The table below lists the Fermi velocity and mean nearest-neighbour distance of 9 crystals of three elements, which I calculated with PBE+D4 in CP2K. I took the mean atomic mass directly from the formula, as it did not come out of the calculations.

```
crystal  structure  mean Fermi velocity (×10⁵ m/s)  mean nearest-neighbour distance (Å)  mean atomic mass (u)
TlAuP2         R3m                            5.82                               2.4468                   116
AuBiO2        P4mm                            2.48                               2.3077                   109
InCuTe2       C2/m                            6.08                               2.8406                   108
GaInAs2       R-3m                            7.79                               2.7132                    84
CuBiO2        P4mm                            5.32                               2.1341                    76
Li2AuAs    Heusler                            9.23                               2.6665                    71
Al2CuAg       Pmm2                            8.53                               2.6485                    56
Cu2BrN       P-4m2                            4.31                               2.0943                    55
Li2CuAs    Heusler                            5.93                               2.5698                    38
```

In terms of Fermi velocity, Li2AuAs was at the top with 9.23 ×10⁵ m/s and AuBiO2 at the bottom with 2.48 ×10⁵ m/s. Crystals with a higher Fermi velocity mostly had a larger mean nearest-neighbour distance as well. Li2AuAs and InCuTe2 did not fit this. The Fermi velocity of Li2AuAs was higher (9.23 ×10⁵ m/s against 6.08 ×10⁵ m/s), but its mean nearest-neighbour distance was smaller, 2.6665 Å against 2.8406 Å.